Below are the longitudinal speed of sound and elastic constant C33 of 7 crystals of space group P4/mmm that contain silicon, all calculated with PBEsol using the unnamed code.

```
crystal    longitudinal speed of sound (km/s)  C33 (GPa)
FeSi2                                     8.6     484.82
HfMoSi4                                   6.9     354.62
WMoSi2Ge2                                 6.8     450.19
HfNbSiC                                   6.0     465.18
PdRuSi2                                   5.9     241.93
ZrHfSiB                                   5.5     350.26
Sr6SiGeO2                                 4.9     108.79
```

At the top of the longitudinal speed of sound range is FeSi2 with 8.6 km/s, and at the bottom is Sr6SiGeO2 with 4.9 km/s. Where the elastic constant C33 is higher, the longitudinal speed of sound is mostly higher too. An exception to this is HfNbSiC. Its elastic constant C33 (465.18 GPa) is higher than that of HfMoSi4 (354.62 GPa), yet its longitudinal speed of sound (6.0 km/s) is lower than the 6.9 km/s of HfMoSi4.